Using SevenNet-l3i5 calculations run in SevenNet, the shear modulus and Poisson's ratio were determined for 11 crystals of space group R3. The results are shown below.

```
crystal,shear modulus (GPa),Poisson's ratio
AlGaIn2Se6,12.3,0.4040
AlGaIn2S6,24.8,0.3612
Ba3MgZn2B3O9F3,29.5,0.3319
Si3Pb3N8,38.1,0.3779
Ta3Nb3HgSn,39.0,0.3964
Ti2FeNiO6,40.6,0.3881
Ta3Nb3AlPt,46.9,0.3872
BaHfFe2O6,47.0,0.3111
Sc2GaInO6,68.1,0.3250
AlGaIn2O6,77.2,0.3126
LaYScAlO6,78.0,0.2836
```

In these crystals, a higher Poisson's ratio generally goes along with a lower shear modulus. A counterexample is provided by Ta3Nb3HgSn, whose Poisson's ratio of 0.3964 is higher than the 0.3612 of AlGaIn2S6, while its shear modulus of 39.0 GPa is higher than that of AlGaIn2S6, which is 24.8 GPa. Separating the table into the 6 crystals that contain oxygen and the rest gives mean values of the shear modulus of 56.7 GPa and 32.2 GPa respectively. Calculations of this kind do not show whether all of these crystals can actually be made, and some of them exist only on paper.